## Calculated Fermi velocity, density of states near the Fermi level and maximum atomic spin moment of crystals of three elements

Calculations were carried out with SIESTA 5.4.2 at the PBEsol level for 6 crystals of three elements. The Fermi velocity, density of states near the Fermi level and maximum atomic spin moment obtained are listed below. The mean atomic mass is not a result of the calculations but follows directly from the chemical formula.

```
crystal         mean Fermi velocity (×10⁵ m/s)  mean atomic mass (u)  DOS within 0.2 eV of the Fermi level (states/eV per atom)  max. spin moment of an atom (μB)
CoNiMo (I4mm)                             2.83                  71.2                                                        1.2                               0.8
CoCu2Ag (Pmm2)                            2.88                  73.5                                                        0.9                               1.6
CoCu2Pt (Pmmm)                            2.55                  95.3                                                        1.2                               1.7
CoNiPt (P3m1)                             3.33                 104.2                                                        1.2                               1.8
Co2PdPt (Pmmm)                            3.05                 104.8                                                        1.2                               1.9
NiAuPd2 (P3m1)                            2.27                 117.1                                                        1.4                               0.8
```

For the 3 entries that contain platinum, the maximum atomic spin moment averages 1.8 μB. The remaining entries average 1.1 μB. Where the Fermi velocity is higher, the maximum atomic spin moment is mostly larger too. A departure from this tendency is seen for CoNiMo and CoCu2Pt. Although the Fermi velocity of CoNiMo (2.83 ×10⁵ m/s) is higher than that of CoCu2Pt (2.55 ×10⁵ m/s), its maximum atomic spin moment is smaller, at 0.8 μB against 1.7 μB.